Crystals that contain oxygen: minimum direct gaps

Here are minimum direct gaps for 8 crystals that contain oxygen. None of these are measured. They were calculated with HSE06@PBE in GPAW. Before these calculations, the structures had been relaxed with PBE. Note on the mass column: it is taken from the formula, not from the calculations.

```
crystal,structure,minimum direct gap (eV),mean atomic mass (u)
CsInSO,Pmm2,1.4,74
Pb2Br2O,Cmmm,2.3,118
TaNbO5,I4mm,3.1,51
MgZnGe2O6,R3,4.6,33
Ba2ZrHfO6,Fm-3m,5.1,64
SrZrAl2O6,Imm2,5.5,33
ZrHfO4,I-4m2,6.2,56
SiO2,C2,7.5,20
```

The minimum direct gap ranges from 1.4 eV for CsInSO to 7.5 eV for SiO2. Crystals with a larger minimum direct gap mostly have a lower mean atomic mass. Compare ZrHfO4 with MgZnGe2O6. ZrHfO4 has the larger minimum direct gap: 6.2 eV against 4.6 eV. Its mean atomic mass is higher, though: 56 u against 33 u.